**Formation energy, volume per atom and density of states near the Fermi level for a set of crystals that contain vanadium**

For 9 crystals that contain vanadium, the following table gives the formation energy, volume per atom and density of states near the Fermi level as calculated with r2SCAN in GPAW.

| crystal | structure | formation energy (eV/atom) | volume per atom (Å³) | DOS within 0.2 eV of the Fermi level (states/eV per atom) |
|---|---|---|---|---|
| NbV2N3 | P-6 | -1.207 | 10.09 | 0.26 |
| VWO4 | I-4m2 | -2.234 | 10.35 | 0.35 |
| VN | zinc blende | -0.974 | 10.76 | 1.05 |
| VSiC2 | P6_3mc | -0.028 | 10.97 | 0.46 |
| VWSi2C4 | P3m1 | 0.004 | 11.17 | 0.31 |
| VMo2Si5Ge | Cm | -0.366 | 13.46 | 0.33 |
| VWSi2Ge2 | P4/mmm | -0.135 | 13.92 | 0.33 |
| VMoSi2Ge2 | F222 | -0.199 | 14.04 | 0.53 |
| V2O5 | I4/mmm | -2.196 | 15.26 | 0.24 |

Comparing the formation energy with the volume per atom, we see no consistent pattern in this table. The formation energy ranges from -2.234 eV/atom for VWO4 to 0.004 eV/atom for VWSi2C4.